**Calculated density of states near the Fermi level, shear modulus, volume per atom and elastic constant C44 for crystals of two elements**

The table lists 8 crystals of two elements with their density of states near the Fermi level, shear modulus, volume per atom and elastic constant C44. I calculated all values with r2SCAN in VASP.

\begin{tabular}{lrrrr}
\hline
crystal & DOS within 0.2 eV of the Fermi level (states/eV per atom) & shear modulus (GPa) & volume per atom (Å³) & C44 (GPa) \\
\hline
VN (WC type) & 0.1 & 277 & 8.547 & 282.84 \\
ZrC (rock salt) & 0.1 & 172 & 13.085 & 165.33 \\
InAg3 (P-6m2) & 0.2 & 23 & 18.846 & 27.55 \\
Al2Pt (antifluorite) & 0.4 & 45 & 17.123 & 50.74 \\
IrSn2 (fluorite) & 0.4 & 37 & 21.583 & 34.05 \\
TaSi (rock salt) & 0.5 & 79 & 16.890 & 42.96 \\
TiP (rock salt) & 0.6 & 89 & 15.470 & 64.42 \\
InPd3 (Cu3Au type) & 0.8 & 43 & 16.061 & 69.43 \\
\hline
\end{tabular}

Crystals with a larger volume per atom mostly have a lower elastic constant C44, though not in every case. Al2Pt and TaSi do not fit the tendency. With 17.123 Å³ against 16.890 Å³, Al2Pt has the larger volume per atom, while its elastic constant C44 of 50.74 GPa is higher than the 42.96 GPa of TaSi. The elastic constant C44 is highest for VN and lowest for InAg3, at 282.84 GPa and 27.55 GPa respectively.